## Electron affinity, minimum direct gap and ionisation energy of films with (0001) faces

For 9 films with (0001) faces I computed the electron affinity, minimum direct gap and ionisation energy using PBEsol as implemented in CP2K. The values are collected below. I used structures relaxed with PBE as input for these calculations.

```
crystal,crystal structure,film,electron affinity (eV),minimum direct gap (eV),ionisation energy (eV)
Si2SO3(0001),–,"7 Å, S at the surface",4.426,2.70,7.129
Al5Ga2N7(0001),–,"15 Å, Ga at the surface",2.672,2.41,4.873
Lu2O3(0001),P-3m1,5.8 Å,3.220,3.53,6.485
Al5In2N7(0001),–,"15 Å, In at the surface",2.203,0.55,2.628
ZnSnO3(0001),R-3,14.3 Å,5.479,1.59,7.036
AlN(0001),–,"15 Å, Al at the surface",1.970,3.49,5.413
Sc2Al5N7(0001),–,"15 Å, Sc at the surface",1.098,2.55,3.650
SiO2(0001),–,"7 Å, O at the surface",4.987,3.47,8.422
Si2SeO3(0001),–,"7 Å, Se at the surface",4.150,2.24,6.392
```

SiO2(0001) has the highest ionisation energy in the table, 8.422 eV, and Al5In2N7(0001) the lowest, 2.628 eV. Crystals with a larger electron affinity mostly have a higher ionisation energy as well, though not without exceptions.

Compare Al5Ga2N7(0001) with AlN(0001): the first has the larger electron affinity (2.672 eV against 1.970 eV) and still the lower ionisation energy (4.873 eV against 5.413 eV). I get a mean ionisation energy of 7.093 eV for the 5 crystals that contain oxygen and 4.141 eV for the remaining ones.